Using SIESTA 5.4.2 with PBE, we computed the effective electron mass, band gap and volume per atom of 9 crystals of space group Fmm2, and the table reports the results.

```
crystal,electron mass (mₑ),band gap (eV),volume per atom (Å³)
Mg2Hg2Te3Se,0.072,0.672,34.1
Zn4Cd4TeSeS6,0.117,0.889,24.9
Mg2Pb2Te3Se,0.447,0.976,39.7
Al2GaIn5P8,0.099,1.142,24.6
Na3SbSe2S2,0.762,1.144,26.2
Mg2Zn2Te3Se,0.127,1.525,30.8
Si3SnO8,1.595,3.055,20.7
ZrSi3O8,1.171,5.171,21.1
Si3CO8,0.866,5.690,16.0
```

- Of all entries, Mg2Pb2Te3Se shows the largest volume per atom and Si3CO8 the smallest, at 39.7 Å³ and 16.0 Å³ respectively.
- A larger volume per atom is mostly accompanied by a smaller band gap in this set, though not in every case.
- Mg2Zn2Te3Se runs against this trend. Its volume per atom is larger than that of Zn4Cd4TeSeS6 (30.8 Å³ against 24.9 Å³), yet its band gap is larger (1.525 eV against 0.889 eV).
- The volume per atom hardly distinguishes Si3SnO8 from ZrSi3O8, with 20.7 Å³ and 21.1 Å³. Their band gaps, however, are 3.055 eV and 5.171 eV.

With PBE, calculated band gaps usually fall below the measured values.